## Table: density and band gap for crystals that contain bismuth

Below are calculated density and band gap for 7 crystals that contain bismuth. The method throughout is PBEsol, and the code is SIESTA. The band gaps here come from PBEsol, which usually gives values below the measured ones. A calculation like this cannot show whether each crystal can be made, and a few of them are known only on paper.

```
crystal        structure  density (g/cm³)  band gap (eV)
ScNbCo2Bi2           R3m            9.923           0.88
SrAuBi          P6_3/mmc            9.343           0.00
YNiBi       half-Heusler            9.061           0.26
Bi2Se3              R-3m            7.969           0.00
Bi2S3               R-3m            7.232           0.00
Ba2ZnBiP            Ima2            6.006           0.42
MnBiS2Cl            C2/m            5.527           0.40
```

Plotting the density against the band gap for this set gives no clear pattern.